## Films with (001) faces: surface energy and mean nearest-neighbour distance

We used UPET 0.3.1 with PET-OMat-S to calculate the surface energy and mean nearest-neighbour distance of 11 films with (001) faces. The table shows what came out.

```
crystal           crystal structure    film  surface energy (J/m²)  mean nearest-neighbour distance (Å)
LiCl(001)                 rock salt   7.7 Å                    0.1                                 2.51
NiPdSiGe(001)                P2_1/m   6.0 Å                    1.0                                 2.36
MgSiO3(001)                    Pnma   9.5 Å                    1.3                                 1.83
PdP2(001)                      C2/c  12.4 Å                    1.4                                 2.24
CoNi2Si6(001)                  Immm   5.7 Å                    1.4                                 2.32
NbPS(001)                      Immm   5.9 Å                    1.4                                 2.47
TiTa2Si3Ge3(001)                 C2  20.0 Å                    1.7                                 2.61
TiMoSi4(001)                   P2/c   5.9 Å                    1.9                                 2.47
Pt2Mo(001)                     Immm  12.4 Å                    2.1                                 2.74
Hf2Au(001)                   I4/mmm  11.7 Å                    2.3                                 2.93
Ta(001)                         bcc  11.5 Å                    2.5                                 2.81
```

The highest surface energy we found belongs to Ta(001), at 2.5 J/m². The lowest belongs to LiCl(001), at 0.1 J/m². Most of the time, the crystals whose surface energy is higher are also the ones whose mean nearest-neighbour distance is larger. PdP2(001) and LiCl(001) depart from this pattern. The surface energy is higher for PdP2(001) (1.4 J/m²) than for LiCl(001) (0.1 J/m²), yet the mean nearest-neighbour distance of PdP2(001), at 2.24 Å, is smaller than the 2.51 Å found for LiCl(001).